# Comparing shear modulus, volume per atom and bulk modulus across crystals of four elements

Below are 14 crystals of four elements. Their shear modulus, volume per atom and bulk modulus come from calculations with r2SCAN, run in the unnamed code.

```
crystal,structure,shear modulus (GPa),volume per atom (Å³),bulk modulus (GPa)
GaInAg2S4,I-4,17.28,23.042,63
Zn2CdHgS4,P3m1,22.66,22.520,66
Sr2Ca2Sb2O,Imm2,29.83,28.367,44
NbInPb2O6,Amm2,36.30,14.530,96
La4ZrHf3O14,R-3m,93.25,14.252,174
Ba2HfPbO6,P4/mmm,87.57,15.125,147
FeCoRuGe,R-3m,90.85,12.493,224
Ti4NiPt3Ge4,P-43m,72.86,16.868,164
ZnFe2Co4Si,P4/nmm,107.68,11.064,208
K2GeSnSb2,P3m1,16.19,34.533,26
Al8CoCuRu2,P4/mmm,74.71,16.140,128
Ba2AlOsSe6,Fm-3m,23.84,25.189,67
ScGaIn2O6,R3,80.43,11.605,188
TiV2MoN4,P3m1,224.13,9.185,334
```

On the whole, a higher bulk modulus goes with a smaller volume per atom in this table. A few crystals may not follow this. Not every pair fits. Compare Ti4NiPt3Ge4 (bulk modulus 164 GPa, volume per atom 16.868 Å³) with NbInPb2O6 (bulk modulus 96 GPa, volume per atom 14.530 Å³). The bulk modulus is higher for Ti4NiPt3Ge4, and yet the volume per atom is larger. For the volume per atom, the two ends of the range are K2GeSnSb2 and TiV2MoN4. K2GeSnSb2 sits at the top with 34.533 Å³, and TiV2MoN4 sits at the bottom with 9.185 Å³.